# Formation energy, lattice parameter c and mean nearest-neighbour distance for a set of crystals of space group Cmc2_1 that contain phosphorus: calculated values

The table below lists the formation energy, lattice parameter c and mean nearest-neighbour distance of 7 crystals of space group Cmc2_1 that contain phosphorus, calculated with MACE-MPA-0 in MACE. The mean atomic mass is obtained from the composition and does not depend on the calculations.

```
crystal,formation energy (eV/atom),mean atomic mass (u),c (Å),mean nearest-neighbour distance (Å)
Ga3P2N,-0.32,47.52,6.02,2.116
MoP2,-0.54,52.63,5.04,2.251
WP2,-0.41,81.93,5.04,2.268
AlGa2P3,-0.49,43.23,6.39,2.380
Al2GaP3,-0.56,36.10,6.38,2.382
Al2InP3,-0.49,43.62,6.54,2.417
Al3Sb2P,-0.30,59.24,6.87,2.481
```

As a rule, the crystals whose mean nearest-neighbour distance is larger are also those whose lattice parameter c is larger. The tendency is not without exceptions. Not every pair follows the trend, however. WP2 has a larger mean nearest-neighbour distance than Ga3P2N, with 2.268 Å compared with 2.116 Å, but its lattice parameter c of 5.04 Å is smaller than the 6.02 Å of Ga3P2N. No crystal in the table exceeds the mean nearest-neighbour distance of Al3Sb2P, which is 2.481 Å, and none falls below that of Ga3P2N, which is 2.116 Å.